Comparison of crystals that contain indium by calculated effective electron mass and band gap

The table collects the calculated effective electron mass and band gap of 7 crystals that contain indium, obtained with LDA as implemented in FLEUR MaX-R8.1. The crystal structures had previously been relaxed with PBE.

| crystal | electron mass (mₑ) | band gap (eV) |
|---|---|---|
| AlInO3 (R3c) | 0.274 | 2.2 |
| Y2GaInN4 (I-4m2) | 0.210 | 1.4 |
| GaInO3 (R3c) | 0.160 | 1.4 |
| ScInN2 (P3m1) | 0.199 | 1.3 |
| InBN2 (P3m1) | 0.176 | 0.8 |
| YIn2N3 (P-3m1) | 0.116 | 0.7 |
| ScInN2 (P4/mmm) | 0.087 | 0.3 |

The largest effective electron mass in the table is found for AlInO3 (0.274 mₑ), and the smallest effective electron mass for ScInN2 (P4/mmm) (0.087 mₑ). A broad positive relation between effective electron mass and band gap is seen: the crystals with a larger effective electron mass mostly show a larger band gap. The tendency does not hold for ScInN2 (P3m1) and GaInO3. With an effective electron mass of 0.199 mₑ, ScInN2 (P3m1) exceeds GaInO3 (0.160 mₑ), but its band gap, 1.3 eV, is smaller than that of GaInO3, 1.4 eV.

Compared with measurements, band gaps from LDA are usually too small.